## Computed minimum optical phonon frequency and volume per atom of crystals that contain scandium

The table lists 7 crystals that contain scandium. For each, it gives the minimum optical phonon frequency and volume per atom. The values were calculated with MACE-MPA-0 in MACE.

\begin{tabular}{lrr}
\hline
crystal & min. optical phonon at Γ (cm⁻¹) & volume per atom (Å³) \\
\hline
Sc2AlGa (Cmmm) & -74 & 19.15 \\
ScInPdPt (F-43m) & 77 & 17.92 \\
La3ScTi2O9 (P4/mmm) & -104 & 12.71 \\
LuScTa2O8 (P2) & 95 & 12.33 \\
Sc6InN7 (C2/m) & 143 & 11.65 \\
ScTaO4 (I4\_1/a) & -41 & 11.23 \\
Sc2AlInN4 (I-4m2) & -160 & 11.16 \\
\hline
\end{tabular}

The largest volume per atom belonged to Sc2AlGa. It came to 19.15 Å³. The smallest belonged to Sc2AlInN4, at 11.16 Å³. Minimum optical phonon frequency and volume per atom showed no clear relation in this table. The 3 crystals that contain oxygen had a mean volume per atom of 12.09 Å³. The others averaged 14.97 Å³. A negative phonon frequency in the table was not a real negative value. It stood for an imaginary frequency. Imaginary frequencies indicated that the structure was unstable in this form.